The following values of density of states near the Fermi level and Poisson's ratio for 10 crystals of space group P-6m2 are calculated, not measured. The calculations used HSE06 as implemented in the unnamed code.

\begin{tabular}{lrr}
\hline
crystal & DOS within 0.2 eV of the Fermi level (states/eV per atom) & Poisson's ratio \\
\hline
VRuGe & 0.465 & 0.36 \\
RuMoGe & 0.247 & 0.33 \\
NbRuGe & 0.364 & 0.31 \\
Sr2NiCuSb2 & 0.226 & 0.28 \\
Sr2NiCuAs2 & 0.199 & 0.26 \\
Sr2NiCuP2 & 0.184 & 0.26 \\
Ta3MoN4 & 0.307 & 0.24 \\
Ti3MoN4 & 0.364 & 0.24 \\
V3MoN4 & 0.198 & 0.20 \\
LaAlGa & 0.432 & 0.18 \\
\hline
\end{tabular}

No clear trend links the Poisson's ratio to the density of states near the Fermi level among these crystals. The Poisson's ratio is highest for VRuGe, at 0.36, and lowest for LaAlGa, at 0.18. Averaged over the 3 crystals that contain germanium, the Poisson's ratio is 0.33, compared with 0.24 for the others.